Formation energy and volume per atom for a set of crystals of space group I-42d: calculated values

Calculations with MACE-MPA-0 in MACE 0.3.16 were carried out for 7 crystals of space group I-42d. The table gives the resulting formation energy and volume per atom. The mean atomic mass requires no calculation of the crystal, as it is fixed by the chemical formula.

| crystal | formation energy (eV/atom) | mean atomic mass (u) | volume per atom (Å³) |
|---|---|---|---|
| AlAgTe2 | -0.39 | 97.5 | 31.679 |
| AlAuSe2 | -0.48 | 95.5 | 24.921 |
| GaAuS2 | -0.37 | 82.7 | 21.799 |
| CdSnP2 | -0.11 | 73.3 | 26.266 |
| AlAgSe2 | -0.63 | 73.2 | 25.395 |
| AlAgS2 | -0.77 | 49.7 | 21.767 |
| AlAgO2 | -2.02 | 41.7 | 13.194 |

At the two ends of the range in formation energy are AlAgO2, with -2.02 eV/atom, and CdSnP2, with -0.11 eV/atom. Crystals with a higher formation energy tend to have a higher mean atomic mass as well, although the relation is not strict. One departure from the trend concerns CdSnP2 and AlAgTe2. With a formation energy of -0.11 eV/atom, CdSnP2 lies above AlAgTe2 at -0.39 eV/atom, but its mean atomic mass, 73.3 u, is lower than that of AlAgTe2, 97.5 u. Along the series AlAgO2 -2.02 eV/atom, AlAgS2 -0.77 eV/atom, AlAgSe2 -0.63 eV/atom, AlAgTe2 -0.39 eV/atom, in which a single element is exchanged for the one below it in its group, the formation energy becomes larger at each step. Among the crystals in the table, 4 contain silver. Their mean formation energy is -0.95 eV/atom, while that of the rest is -0.32 eV/atom.